# Calculated distance to the site's neighbours and substitution energy of point defects in crystals that contain nitrogen

Each of the 11 point defects in crystals that contain nitrogen in the table was calculated with r2SCAN in the unnamed plane-wave code, and the columns give the resulting distance to the site's neighbours and substitution energy.

| crystal | crystal structure | defect | mean distance to neighbours (Å) | substitution energy (eV) |
|---|---|---|---|---|
| InN | zinc blende | P-doped, cell of 32 atoms | 2.4513 | 0.4 |
| TaN | WC type | Mo-doped, cell of 36 atoms | 2.2221 | 1.7 |
| TaNbN2 | Imm2 | S-doped, cell of 32 atoms | 2.3358 | 2.6 |
| Al2Ga4PN5 | P3m1 | Sn-doped, cell of 48 atoms | 2.1066 | 4.8 |
| NbMo2CN2 | P3m1 | F-doped, cell of 24 atoms | 2.3162 | 0.4 |
| Cu3N | ReO3 type | Ag-doped, cell of 32 atoms | 2.0641 | 0.8 |
| GeN2 | Pa-3 | B-doped, cell of 24 atoms | 1.4103 | 1.9 |
| BN | wurtzite | In-doped, cell of 72 atoms | 1.9243 | 9.8 |
| NbN | WC type | W-doped, cell of 36 atoms | 2.1921 | 1.6 |
| In5P3N2 | R3m | Ru-doped, cell of 30 atoms | 1.8421 | 0.3 |
| YN | rock salt | Si-doped, cell of 54 atoms | 2.6395 | 6.4 |

The substitution energy does not follow the distance to the site's neighbours in any clear way here. The highest substitution energy in the table belongs to In-doped BN (9.8 eV), the lowest to Ru-doped In5P3N2 (0.3 eV). Neutral defects are assumed throughout, and atoms are exchanged with the pure elements in computing their energies.